### Results: maximum shift of a host atom and outward shift of the neighbours for silicon vacancies

For 9 silicon vacancies I calculated the maximum shift of a host atom and outward shift of the neighbours with PBEsol, using VASP 6.6.1. The results are in the table.

\begin{tabular}{lrrrr}
\hline
crystal & crystal structure & defect & max. shift of a host atom (Å) & mean outward shift of neighbours (Å) \\
\hline
SiGeN2O & Cm & Si vacancy, −2.25\% biaxial strain in the (100) plane, cell of 29 atoms & 0.50 & -0.061 \\
SiGeO4 & P1 & Si vacancy (site 2 of 2), cell of 23 atoms & 0.43 & -0.241 \\
Ta3SiC4 & P-43m & Si vacancy, cell of 31 atoms & 0.30 & 0.304 \\
ZrPtSi2 & Pmn2\_1 & Si vacancy (next to 4 Pt, 3 Si and 3 Zr), cell of 31 atoms & 0.21 & -0.016 \\
Ti3SiC2 & P6\_3/mmc & Si vacancy, cell of 47 atoms & 0.15 & -0.003 \\
TiSi & Pnma & Si vacancy, cell of 31 atoms & 0.13 & -0.024 \\
SrTiSi2 & Pmc2\_1 & Si vacancy (4-fold site), cell of 31 atoms & 0.11 & -0.072 \\
PdSi & Pnma & Si vacancy, cell of 31 atoms & 0.10 & -0.001 \\
CoSi2 & fluorite & Si vacancy, cell of 23 atoms & 0.02 & -0.017 \\
\hline
\end{tabular}

The outward shift of the neighbours ranges from -0.241 Å for the Si vacancy in SiGeO4 to 0.304 Å for the Si vacancy in Ta3SiC4. I see no clear relation between outward shift of the neighbours and maximum shift of a host atom in this table.